## Crystals of three elements and their calculated formation energy, density and volume per atom

Each row is one of 10 crystals of three elements, and the columns give the formation energy, density and volume per atom. The numbers are calculated, using PBE as implemented in Quantum ESPRESSO 7.5.

```
crystal    structure  formation energy (eV/atom)  density (g/cm³)  volume per atom (Å³)
Ge3Sn3As8         R3                        0.15            5.332                 26.10
MnCu3Sb2        P4mm                        0.06            7.913                 17.11
Mn2CoPd       P4/mmm                       -0.08            8.484                 13.47
FeBrCl        P4/nmm                       -0.21            4.257                 22.26
BaBeS4        P2_1/c                       -0.73            3.427                 22.18
Al2RhRu         P2/m                       -0.90            7.929                 13.50
Ti2CN           P3m1                       -1.36            5.121                  9.87
Y3Sc2N5         R-3m                       -1.76            5.275                 13.43
SrCdO2        P4/mmm                       -1.84            6.178                 15.59
LaAl3O6           R3                       -2.99            5.101                 10.28
```

Of all the crystals here, Ge3Sn3As8 has the largest volume per atom, at 26.10 Å³, and Ti2CN has the smallest, at 9.87 Å³. If you sort by formation energy, the volume per atom tends to climb along with it. It is a tendency, not a strict rule. One pair that breaks the pattern is MnCu3Sb2 and FeBrCl. The formation energy of MnCu3Sb2 is 0.06 eV/atom and that of FeBrCl is -0.21 eV/atom, yet the volume per atom of MnCu3Sb2, 17.11 Å³, is smaller than the 22.26 Å³ of FeBrCl.